Calculated volume per atom, formation energy and effective electron mass for a set of crystals of space group P-3m1

Calculations with VASP 6.6.1 at the PBE level supply the volume per atom, formation energy and effective electron mass of the 8 crystals of space group P-3m1 assembled in the table.

| crystal | volume per atom (Å³) | formation energy (eV/atom) | electron mass (mₑ) |
|---|---|---|---|
| Mg2PbSe3 | 23.832 | -0.982 | 0.270 |
| La2YScO6 | 16.515 | -3.164 | 0.533 |
| Ba3SrNb2O9 | 16.156 | -2.913 | 0.898 |
| BaSr2MgSn2O8 | 15.940 | -2.219 | 0.355 |
| MgPb2F6 | 15.637 | -2.662 | 0.760 |
| Lu2GaInO6 | 13.746 | -2.436 | 0.236 |
| ScGaInN3 | 11.437 | -0.497 | 0.299 |
| Y3Al2GaO9 | 10.579 | -2.943 | 0.481 |

Of the crystals in the table, Mg2PbSe3 has the largest volume per atom, at 23.832 Å³, while Y3Al2GaO9 has the smallest, at 10.579 Å³. Within this table, the effective electron mass and the volume per atom show no clear relation to each other. Averaged over the 3 crystals that contain gallium, the volume per atom is 11.921 Å³, while the other crystals average 17.616 Å³.